**The minimum optical phonon frequency, volume per atom, maximum zone-centre phonon frequency without LO shift and bulk modulus of crystals of two elements**

I ran PBEsol calculations in VASP 6.6.1 for 9 crystals of two elements, and the table below gives the minimum optical phonon frequency, volume per atom, maximum zone-centre phonon frequency without LO shift and bulk modulus that came out of them.

| crystal | structure | min. optical phonon at Γ (cm⁻¹) | volume per atom (Å³) | max. phonon at Γ, no LO shift (cm⁻¹) | bulk modulus (GPa) |
|---|---|---|---|---|---|
| Te8Se | C2 | 30.80 | 31.1 | 158 | 35.3 |
| CdTe2 | Pa-3 | 23.97 | 30.1 | 177 | 46.1 |
| Zr5Se4 | I4/m | 87.25 | 21.5 | 237 | 83.9 |
| AlP | Pa-3 | 113.12 | 18.6 | 425 | 85.7 |
| Zr3Sn | Pm-3n | 90.80 | 21.6 | 233 | 111.4 |
| VSi2 | P6_222 | 156.50 | 12.5 | 426 | 188.0 |
| VMo3 | Immm | 188.61 | 14.7 | 289 | 263.0 |
| SnC7 | P-43m | 303.79 | 8.0 | 1163 | 283.9 |
| IrRu | P4/mmm | 158.33 | 13.7 | 180 | 372.2 |

The minimum optical phonon frequency and the volume per atom broadly run against each other here, so that a higher minimum optical phonon frequency usually comes with a smaller volume per atom. Not every pair fits, though. VMo3 has a minimum optical phonon frequency of 188.61 cm⁻¹ and VSi2 one of 156.50 cm⁻¹, so VMo3 is the one with the higher minimum optical phonon frequency, and still its volume per atom of 14.7 Å³ is larger than the 12.5 Å³ of VSi2. The volume per atom ranges from 8.0 Å³ for SnC7 up to 31.1 Å³ for Te8Se.